# Calculated bulk modulus, density and volume per atom of crystals of space group Pmm2 that contain nitrogen

For 6 crystals of space group Pmm2 that contain nitrogen, the table gives the bulk modulus, density and volume per atom as we calculate them with GFN1-xTB, using tblite. Unlike the other columns, the mean atomic mass follows directly from the formula.

| crystal | bulk modulus (GPa) | mean atomic mass (u) | density (g/cm³) | volume per atom (Å³) |
|---|---|---|---|---|
| Ga3InSbN3 | 94 | 60.97 | 6.4 | 15.9 |
| B4P3N | 189 | 18.77 | 3.0 | 10.3 |
| Al3Ga3P5N | 72 | 38.25 | 3.1 | 20.3 |
| Al4As3N | 69 | 43.34 | 3.9 | 18.6 |
| Al3Ga3As5N | 66 | 56.56 | 4.5 | 20.7 |
| HfTi3C2N2 | 220 | 46.77 | 7.8 | 9.9 |

The volume per atom tends to fall as the bulk modulus rises: where the bulk modulus is higher, the volume per atom is mostly smaller. The tendency does not hold for Al3Ga3P5N and Al4As3N. Although Al3Ga3P5N has the higher bulk modulus of the two, 72 GPa against 69 GPa, its volume per atom of 20.3 Å³ is larger than the 18.6 Å³ of Al4As3N.